**Crystals of four elements: calculated effective hole mass and minimum direct gap**

The effective hole mass and minimum direct gap reported here for 6 crystals of four elements are calculated values. I obtained them with mBJ, as implemented in VASP, and list them in the table. The crystal structures were relaxed beforehand with r2SCAN+D3(BJ). Unlike the other columns, the mean atomic mass is not a result of the calculations but is fixed by the formula.

\begin{tabular}{lrrr}
\hline
crystal & mean atomic mass (u) & hole mass (mₑ) & minimum direct gap (eV) \\
\hline
In8Te2Se3S3 (Cm) & 94 & 0.39 & 1.3 \\
WMoSe3S (Pm) & 91 & 0.92 & 1.4 \\
Ga8Te2Se3S3 (Cm) & 72 & 0.52 & 1.8 \\
Al8Te2Se3S3 (Cm) & 50 & 0.47 & 1.9 \\
GaBPN (P-6m2) & 31 & 0.36 & 1.4 \\
AlBPN (P-6m2) & 21 & 0.33 & 1.3 \\
\hline
\end{tabular}

The effective hole mass and the mean atomic mass broadly go together in this table. A larger effective hole mass usually comes with a higher mean atomic mass. An exception is Ga8Te2Se3S3: its effective hole mass of 0.52 mₑ is larger than that of In8Te2Se3S3 (0.39 mₑ), but its mean atomic mass is lower, 72 u compared with 94 u.